# Band gap, lattice parameter c and lattice parameter b across a set of crystals of space group Fmm2 that contain zinc

The unnamed code was used with r2SCAN to calculate band gap, lattice parameter c and lattice parameter b. The calculations cover 10 crystals of space group Fmm2 that contain zinc. The table below gives the results. The results say nothing about whether every crystal can be made. Some of these crystals exist only on paper.

| crystal | band gap (eV) | c (Å) | b (Å) |
|---|---|---|---|
| ThLa3Zn2 | 0.0 | 11.43 | 11.41 |
| Th3LaZn2 | 0.0 | 10.97 | 10.90 |
| ZnCd3Te2Se2 | 1.0 | 12.40 | 8.87 |
| Mg2ZnHgTe2S2 | 1.4 | 11.81 | 8.66 |
| Zn3CdTe2Se2 | 1.2 | 11.95 | 8.53 |
| Zn2AlAgSe2S2 | 2.0 | 10.92 | 8.05 |
| ZnCu2PbSe2S2 | 0.0 | 11.18 | 7.99 |
| ZnAg2GeSe2S2 | 0.4 | 12.30 | 7.87 |
| TiZnCu2Se2S2 | 0.6 | 10.80 | 7.77 |
| Zn2AlAgS2O2 | 0.6 | 9.31 | 7.56 |

Knowing the band gap of a crystal in this table says little about its lattice parameter b. Consider the 3 crystals that contain tellurium. Their band gap averages 1.2 eV. The remaining crystals average 0.5 eV.